### Table: minimum direct gap, lattice parameter b and lattice parameter c, crystals of space group Fmm2 that contain nitrogen

Calculated minimum direct gap, lattice parameter b and lattice parameter c for 6 crystals of space group Fmm2 that contain nitrogen (r2SCAN+rVV10, VASP).

```
crystal  minimum direct gap (eV)  b (Å)   c (Å)
GaN                        2.076  5.839  5.4138
InB2N3                     3.495  8.482  4.8797
ScB2N3                     2.515  8.478  4.8456
GaB2N3                     4.117  8.176  4.7018
AlB2N3                     4.184  8.130  4.6698
BN                         5.179  6.554  4.3297
```

The minimum direct gap broadly runs against the lattice parameter c: a larger lattice parameter c usually comes with a smaller minimum direct gap. InB2N3 goes against this: its lattice parameter c is larger than that of ScB2N3 (4.8797 Å against 4.8456 Å), yet its minimum direct gap of 3.495 eV is larger than the 2.515 eV of ScB2N3. GaN has the largest lattice parameter c, at 5.4138 Å. BN has the smallest, at 4.3297 Å. In the series AlB2N3 4.6698 Å, GaB2N3 4.7018 Å, InB2N3 4.8797 Å, where a single element is exchanged down its group, each step increases the lattice parameter c.